**Density of states near the Fermi level and maximum atomic spin moment of crystals of four elements**

I calculated the density of states near the Fermi level and maximum atomic spin moment of 19 crystals of four elements with PBE, using CP2K, and the values are collected in the table below. The crystal structures I started from were relaxed with PBE+D3(BJ).

| crystal | structure | DOS within 0.2 eV of the Fermi level (states/eV per atom) | max. spin moment of an atom (μB) |
|---|---|---|---|
| TaReSe3S | P3m1 | 0.776 | 0.000 |
| ReSnTe2S2 | P-6m2 | 0.556 | 0.191 |
| TiWTe2S2 | P-6m2 | 0.567 | 0.228 |
| ReMoSe2S2 | P3m1 | 0.471 | 0.253 |
| ReWTeS3 | P3m1 | 0.427 | 0.307 |
| ReMoTeS3 | P3m1 | 0.459 | 0.330 |
| TiPt2Te5Se | P3m1 | 0.399 | 0.596 |
| VMoTe2S2 | P-6m2 | 0.615 | 0.625 |
| TaFeP2Cl2 | P-6m2 | 0.423 | 0.726 |
| VWTeS3 | P3m1 | 0.392 | 0.882 |
| VReTeSe3 | P3m1 | 0.616 | 0.883 |
| ZrVSe2S2 | P3m1 | 0.358 | 1.469 |
| FeRuTeC | Pmn2_1 | 0.789 | 1.573 |
| VPtSe3S | P3m1 | 0.463 | 1.744 |
| Zr2VTe3Se3 | P3m1 | 0.467 | 1.776 |
| HfVTe2Se2 | Pm | 0.455 | 1.902 |
| HfTaVSe6 | R3 | 0.433 | 1.925 |
| VBiAs2Cl2 | Pm | 0.464 | 2.179 |
| VBi2SbI2 | P-6m2 | 0.778 | 2.744 |

The density of states near the Fermi level ranges from 0.358 states/eV per atom for ZrVSe2S2 up to 0.789 states/eV per atom for FeRuTeC. I can't find any clear relation between density of states near the Fermi level and maximum atomic spin moment in this table. Take ReMoSe2S2 and VPtSe3S: the density of states near the Fermi level hardly differs (0.471 states/eV per atom against 0.463 states/eV per atom), while the maximum atomic spin moment goes from 0.253 μB to 1.744 μB.